### Computed band gap, minimum optical phonon frequency and maximum zone-centre phonon frequency without LO shift of selected crystals of space group P4/nmm that contain oxygen

The calculations used PBEsol as implemented in GPAW. They were carried out for 6 crystals of space group P4/nmm that contain oxygen. The table gives the resulting band gap, minimum optical phonon frequency and maximum zone-centre phonon frequency without LO shift. Mean atomic masses come from the formulas alone. No calculation was needed for them.

```
crystal  band gap (eV)  min. optical phonon at Γ (cm⁻¹)  max. phonon at Γ, no LO shift (cm⁻¹)  mean atomic mass (u)
PtSO               0.0                             -356                                 425.0                    81
RbNaO              0.9                             -104                                 432.9                    41
ZrSO               0.6                              168                                 563.7                    46
RbKO               1.5                              -47                                 344.0                    47
RbAgO              0.5                              -68                                 572.0                    70
CuBiSeO            0.3                               53                                 415.3                    92
```

The band gap ranges from 0.0 eV for PtSO to 1.5 eV for RbKO. Crystals with a larger band gap mostly have a lower mean atomic mass.

RbKO does not fit this pattern when set beside RbNaO. Its band gap is larger, 1.5 eV against 0.9 eV. Its mean atomic mass is higher, 47 u against 41 u. Split the table into the 3 crystals that contain rubidium and the others. The mean band gap is 1.0 eV in the first group. It is 0.3 eV in the second.

Measured band gaps are usually larger than those from PBEsol. In the table, a minus sign marks a frequency as imaginary. Any imaginary frequency means the structure is not stable as given.